**Calculated values: mean nearest-neighbour distance and surface energy of films that contain indium**

In the following table, 10 films that contain indium are compared by their mean nearest-neighbour distance and surface energy, as calculated with SevenNet-0 in SevenNet 0.13.0.

```
crystal,crystal structure,film,mean nearest-neighbour distance (Å),surface energy (J/m²)
In2Ge2O7(110),C2/m,15.9 Å,1.8408,0.75
AlIn2Cu3O6(100),C2/m,21.1 Å,1.9025,1.51
Li2ScInO4(100),I-4m2,8.5 Å,2.1045,0.71
Ga2InAs3(010),Imm2,18.7 Å,2.5082,0.47
Ga4InSb4P(010),Cm,4.3 Å,2.5452,0.29
In3As2P(100),Imm2,8.5 Å,2.5981,0.43
InAgSe2(110),I-42d,10.7 Å,2.6060,0.24
In4NiAg(100),I422,6.8 Å,2.6380,0.38
InAs(110),zinc blende,4.4 Å,2.6463,0.35
In3Sb2As(11-20),P3m1,4.5 Å,2.7359,0.28
```

In most cases, a crystal with a higher surface energy than another has the smaller mean nearest-neighbour distance of the two. The tendency does not hold for In4NiAg(100) and Ga4InSb4P(010): In4NiAg(100) has the higher surface energy of the two, 0.38 J/m² against 0.29 J/m², but its mean nearest-neighbour distance, 2.6380 Å, is larger than that of Ga4InSb4P(010), 2.5452 Å. Separating the 3 crystals that contain oxygen from the rest gives mean surface energy values of 0.99 J/m² and 0.35 J/m² respectively. At 1.51 J/m², AlIn2Cu3O6(100) has the highest surface energy in the table, and InAgSe2(110), at 0.24 J/m², has the lowest.